### Comparing maximum zone-centre phonon frequency without LO shift, minimum optical phonon frequency, Poisson's ratio and shear modulus across crystals of space group Pc

Here we look at 10 crystals of space group Pc. For each one the table gives maximum zone-centre phonon frequency without LO shift, minimum optical phonon frequency, Poisson's ratio and shear modulus, calculated with MACE-MPA-0 using MACE.

```
crystal    max. phonon at Γ, no LO shift (cm⁻¹)  min. optical phonon at Γ (cm⁻¹)  Poisson's ratio  shear modulus (GPa)
Cd2SiSnN4                                 750.0                               77             0.32                   54
HfGeO4                                    740.5                               93             0.30                   84
ZrGeO4                                    721.9                               89             0.31                   72
HfVO4                                     656.6                               51             0.34                   66
HfWO4                                     621.8                               84             0.34                   65
TiNbO4                                    539.6                               97             0.31                   71
TaNbN2                                    527.5                              118             0.31                  152
Al4As3P                                   388.0                               84             0.31                   37
HfTiS4                                    327.0                               68             0.27                   36
In4As3P                                   300.7                               47             0.32                   23
```

Most crystals with a higher shear modulus also have a higher minimum optical phonon frequency. This is a tendency, not a strict rule. Not every pair fits. Compare HfVO4 (shear modulus 66 GPa, minimum optical phonon frequency 51 cm⁻¹) with Al4As3P (shear modulus 37 GPa, minimum optical phonon frequency 84 cm⁻¹). The shear modulus is higher for HfVO4, and yet the minimum optical phonon frequency is lower. The highest shear modulus in this set belongs to TaNbN2, and the lowest shear modulus belongs to In4As3P. Their values are 152 GPa and 23 GPa.